**Density, mean nearest-neighbour distance and formation energy of crystals that contain magnesium**

The table lists the density, mean nearest-neighbour distance and formation energy of 12 crystals that contain magnesium, calculated with SevenNet-l3i5 in SevenNet.

\begin{tabular}{lrrrr}
\hline
crystal & structure & density (g/cm³) & mean nearest-neighbour distance (Å) & formation energy (eV/atom) \\
\hline
MgO & wurtzite & 2.7 & 1.994 & -2.6221 \\
Mg2Al3GaO8 & R-3m & 3.9 & 1.949 & -2.7628 \\
LuMg2TaO6 & P4/mmm & 6.1 & 2.116 & -2.4014 \\
Mg3ZnO4 & P4/mmm & 4.3 & 2.130 & -2.3530 \\
MgBeO2 & P3m1 & 2.8 & 1.727 & -2.5110 \\
Mg2Ti3O8 & P6\_3mc & 3.7 & 1.965 & -2.9439 \\
Mg5Ge & R32 & 2.5 & 3.088 & -0.0152 \\
Mg2SiO4 & I4/mmm & 3.6 & 1.823 & -2.4307 \\
MgZnCd2Hg2O6 & Cm & 7.1 & 2.100 & -1.0410 \\
MgNi & CsCl type & 4.9 & 2.631 & -0.1531 \\
Mg4GaCuO6 & P2/m & 4.6 & 2.026 & -2.1038 \\
Mg3ZnO4 & I4/mmm & 4.3 & 2.129 & -2.3551 \\
\hline
\end{tabular}

The formation energy and the mean nearest-neighbour distance tend to rise together: a higher formation energy usually comes with a larger mean nearest-neighbour distance. Compare MgBeO2 with Mg2Ti3O8: the formation energy is -2.5110 eV/atom for MgBeO2 and -2.9439 eV/atom for Mg2Ti3O8, while the mean nearest-neighbour distance is 1.727 Å and 1.965 Å. So the crystal with the higher formation energy here has the smaller mean nearest-neighbour distance. Mg2SiO4 and MgO also break the tendency: Mg2SiO4 has the higher formation energy, -2.4307 eV/atom against -2.6221 eV/atom, but its mean nearest-neighbour distance of 1.823 Å is smaller than the 1.994 Å of MgO. Of all entries, Mg5Ge has the highest formation energy, at -0.0152 eV/atom, and Mg2Ti3O8 the lowest formation energy, at -2.9439 eV/atom.